Band gap and net spin moment per atom of crystals that contain chromium

Each row is one of 6 crystals that contain chromium. The columns give the band gap and net spin moment per atom. These are calculated values, obtained with r2SCAN+rVV10 in VASP.

| crystal | structure | band gap (eV) | net moment per atom (μB) |
|---|---|---|---|
| CrN | rock salt | 0.00 | 1.465 |
| ZrCrSe4 | P2/m | 0.00 | 0.394 |
| CrPS4 | C2/m | 1.27 | 0.500 |
| CrSe2 | Pa-3 | 0.00 | 0.717 |
| CrSBr | Pmmn | 0.81 | 1.000 |
| CrClO | Pmmn | 1.45 | 1.000 |

The band gap does not follow the net spin moment per atom in any clear way in these data.